### Values of minimum direct gap and mean nearest-neighbour distance in a set of films that contain germanium

Below are PBEsol values of minimum direct gap and mean nearest-neighbour distance for 13 films that contain germanium, all calculated with the unnamed plane-wave code.

```
crystal           crystal structure                     film  minimum direct gap (eV)  mean nearest-neighbour distance (Å)
Ge3SnTe2Se2(010)                 Cm                    8.2 Å                    0.680                               2.6520
Cd2Ge2As3P(110)                   –    8 Å, P at the surface                    0.843                               2.4170
Ag2HgGeSe4(100)               I-42m                    5.9 Å                    1.153                               2.4123
Ag2GeTeS2(010)                 Imm2                    5.9 Å                    0.407                               2.3449
SiGe2C(11-20)                  P3m1                    3.5 Å                    0.459                               2.0186
CdGeN2(010)                  Pna2_1                   10.3 Å                    1.162                               1.9213
ZnCd3Ge4N8(010)                   –  14 Å, Zn at the surface                    1.050                               1.9150
GeTe2O6(010)                 P2_1/c                    6.9 Å                    2.674                               1.9072
TiGeO4(010)                    Cmmm                   12.9 Å                    1.371                               1.8629
ZnGeO3(11-20)                   R-3                    5.0 Å                    2.073                               1.8560
Ge3N4(0001)                  P6_3/m                    6.2 Å                    1.226                               1.7836
GeO2(001)                  P4_12_12                   14.4 Å                    2.107                               1.7342
SiGeO4(110)                  C222_1                   15.0 Å                    4.251                               1.6450
```

SiGeO4(110) sits at the bottom of the mean nearest-neighbour distance range with 1.6450 Å, and Ge3SnTe2Se2(010) at the top with 2.6520 Å. The mean nearest-neighbour distance is usually smaller where the minimum direct gap is larger. Exceptions exist. One is GeTe2O6(010), whose minimum direct gap of 2.674 eV is larger than the 1.226 eV of Ge3N4(0001), while its mean nearest-neighbour distance of 1.9072 Å is larger than the 1.7836 Å of Ge3N4(0001). Ag2HgGeSe4(100) and CdGeN2(010) nearly match in minimum direct gap (1.153 eV, 1.162 eV) but not in mean nearest-neighbour distance (2.4123 Å, 1.9213 Å).